This table holds elastic constant C33 and density for 7 crystals of space group P-6m2, all calculated in SevenNet 0.13.0 at the SevenNet-0+D3(BJ) level.

| crystal | C33 (GPa) | density (g/cm³) |
|---|---|---|
| WMoTe2Se2 | 79.3 | 8.659 |
| GaInBi2O6 | 197.5 | 7.972 |
| Y2GaInO6 | 207.4 | 5.631 |
| Ga2TeSe | 33.7 | 5.293 |
| Al2GaInO6 | 265.8 | 5.056 |
| CsCdCO3F | 80.0 | 4.835 |
| Y4P2O3 | 181.4 | 4.654 |

Density and elastic constant C33 show no clear relation in this table. Density is highest for WMoTe2Se2, at 8.659 g/cm³, and lowest for Y4P2O3, at 4.654 g/cm³.